Calculated with LDA in SIESTA, the maximum zone-centre phonon frequency without LO shift and lattice parameter a of 8 crystals of space group P-4m2 that contain tellurium are set out below.

\begin{tabular}{lrr}
\hline
crystal & max. phonon at Γ, no LO shift (cm⁻¹) & a (Å) \\
\hline
In3AuP2Te2 & 307.59 & 4.30 \\
In3CuP2Te2 & 313.45 & 4.24 \\
LiIn3P2Te2 & 377.98 & 4.25 \\
ZnCdTe2 & 184.09 & 4.42 \\
MgZnTe2 & 283.02 & 4.41 \\
HgZnTe2 & 182.89 & 4.42 \\
ZnPbTe2 & 168.03 & 4.50 \\
FeCoTe2 & 309.38 & 3.71 \\
\hline
\end{tabular}

The lattice parameters a and maximum zone-centre phonon frequencies without LO shift broadly run in opposite directions: crystals with a larger lattice parameter a mostly show a lower maximum zone-centre phonon frequency without LO shift. Compare LiIn3P2Te2 with FeCoTe2: the lattice parameter a is 4.25 Å for LiIn3P2Te2 and 3.71 Å for FeCoTe2, so larger for LiIn3P2Te2, whereas the maximum zone-centre phonon frequency without LO shift of LiIn3P2Te2, 377.98 cm⁻¹, is higher than that of FeCoTe2, 309.38 cm⁻¹. Of the crystals listed, ZnPbTe2 has the largest lattice parameter a (4.50 Å) and FeCoTe2 the smallest lattice parameter a (3.71 Å).